The table below lists the mean nearest-neighbour distance and energy above the bulk of 9 sheets that contain antimony, all calculated with PET-OMat-S+D3(BJ) in UPET 0.3.1.

```
crystal      mean nearest-neighbour distance (Å)  energy above the bulk (J/m²)
BiSb3Te3Se3                                2.915                           0.4
Bi4Sb2Te9                                  3.047                           0.4
Bi5SbTe9                                   3.067                           0.4
Bi2Sb4Te9                                  3.026                           0.4
SbI3                                       3.034                           0.2
BiSbI6                                     3.044                           0.2
InSbTe2S                                   2.844                           0.4
MnBiSbTe4                                  2.949                           0.4
Bi3SbTe6                                   3.053                           0.4
```

Of all the crystals here, InSbTe2S has the smallest mean nearest-neighbour distance, 2.844 Å, and Bi5SbTe9 the largest, 3.067 Å. Energy above the bulk and mean nearest-neighbour distance show no clear connection in this set of crystals. With mean nearest-neighbour distance values of 3.026 Å and 3.034 Å, Bi2Sb4Te9 and SbI3 are almost level. Their energy above the bulk is not, at 0.4 J/m² for Bi2Sb4Te9 and 0.2 J/m² for SbI3.